### Films with (110) faces: band gap, electron affinity, mean nearest-neighbour distance and surface energy

The table below has 13 films with (110) faces in it. The columns are band gap, electron affinity, mean nearest-neighbour distance and surface energy. None of it is measured. It all comes from LDA runs in SIESTA.

```
crystal       crystal structure    film  band gap (eV)  electron affinity (eV)  mean nearest-neighbour distance (Å)  surface energy (J/m²)
MgF2(110)                rutile  13.1 Å           5.83                   3.150                                1.943                   0.94
SnO2(110)                rutile  10.1 Å           0.58                   6.921                                2.032                   1.41
MgO(110)              rock salt  13.4 Å           2.21                   2.389                                2.049                   2.72
GaCuSe2(110)              I-42d   7.9 Å           1.26                   4.083                                2.364                   0.59
GaAs(110)           zinc blende   4.0 Å           1.56                   3.794                                2.396                   0.67
CdSe(110)           zinc blende   4.3 Å           2.03                   3.955                                2.562                   0.42
InCuTe2(110)              I-42d   4.4 Å           0.98                   3.992                                2.578                   0.46
ZnTe(110)           zinc blende   6.6 Å           1.65                   3.665                                2.589                   0.51
HgSe(110)           zinc blende  13.0 Å           0.44                   4.973                                2.590                   0.36
InAs(110)           zinc blende   6.6 Å           0.37                   4.680                                2.624                   0.69
GaSb(110)           zinc blende   8.6 Å           0.55                   4.054                                2.628                   0.66
Na2Te(110)         antifluorite  10.2 Å           2.26                   2.420                                3.016                   0.37
CaTe(110)             rock salt  11.1 Å           1.23                   2.826                                3.056                   0.85
```

Put the band gap next to the electron affinity. Mostly, when one goes up, the other goes down. But look at CdSe(110) and CaTe(110). CdSe(110) has the larger band gap, 2.03 eV against 1.23 eV. Yet its electron affinity is larger: 3.955 eV against 2.826 eV. Which crystal has the largest band gap? That's MgF2(110), at 5.83 eV. The smallest belongs to InAs(110), at 0.37 eV.